**The elastic constant C12, transverse speed of sound, formation energy and elastic constant C11 of crystals that contain titanium**

The table below lists the elastic constant C12, transverse speed of sound, formation energy and elastic constant C11 of 9 crystals that contain titanium, all calculated with MACE-MPA-0 in MACE.

```
crystal              C12 (GPa)  transverse speed of sound (km/s)  formation energy (eV/atom)  C11 (GPa)
TiTa2SiC4 (P3m1)        128.15                               2.8                       −0.09        268
TiSnPb2O6 (P4/mmm)      109.25                               3.1                       −1.97        274
Ti2ZnAg (P4/mmm)         83.97                               2.5                       −0.05        155
Ti3AuC (Pm-3m)          116.48                               3.0                       −0.61        297
Sr2TiBiO6 (P4/mmm)       57.36                               3.4                       −2.52        255
TiMo2 (cubic Laves)     171.63                               3.0                        0.02        278
HfTi2Nb2N5 (R3m)        180.09                               3.8                       −1.46        445
TiMnSb2 (P-3m1)          25.15                               2.3                       −0.26         92
Ti3CoRuMo (P4mm)        122.56                               2.8                       −0.43        304
```

The data suggest that the transverse speed of sound tends to decrease as the formation energy increases, even if not every crystal follows this. TiMo2 goes against this. Its formation energy is higher than that of TiMnSb2 (0.02 eV/atom against −0.26 eV/atom), yet its transverse speed of sound is higher (3.0 km/s against 2.3 km/s). Of the crystals in the table, TiMo2 has the highest formation energy (0.02 eV/atom) and Sr2TiBiO6 has the lowest formation energy (−2.52 eV/atom). Calculations of this kind do not show whether all of these crystals can actually be made, and some of them exist only on paper.